The values in the table below are the band gap and mean nearest-neighbour distance of 10 crystals that contain bromine, calculated with PBEsol using VASP.

```
crystal       structure  band gap (eV)  mean nearest-neighbour distance (Å)
CsBaBr3            Pnma          4.364                               3.2545
Cd4SbBr2N         I-4m2          0.000                               2.5650
RbK3Br4           Pm-3m          4.263                               3.3200
CsPbBrCl2        Pmn2_1          2.999                               2.9781
K3NaBr4           Pm-3m          4.015                               3.2160
Rb2KTi3P3Br6      P-62m          0.000                               2.6264
K2PtI2Br2          Cmmm          1.028                               2.7478
Cs2SnBrCl5         I4mm          2.189                               2.7428
LiCuHBr            P3m1          0.922                               2.0290
Al2PBr           Pmn2_1          1.240                               2.3682
```

- The largest mean nearest-neighbour distance belongs to RbK3Br4 and the smallest mean nearest-neighbour distance belongs to LiCuHBr, with values of 3.3200 Å and 2.0290 Å.
- The mean nearest-neighbour distance follows the band gap fairly well, in the sense that crystals whose band gap is larger mostly have a larger mean nearest-neighbour distance too.
- Not every pair fits, though. Al2PBr has a band gap of 1.240 eV and Rb2KTi3P3Br6 one of 0.000 eV, so Al2PBr is the one with the larger band gap, and still its mean nearest-neighbour distance of 2.3682 Å is smaller than the 2.6264 Å of Rb2KTi3P3Br6.

Calculations with PBEsol usually underestimate band gaps compared with measurements.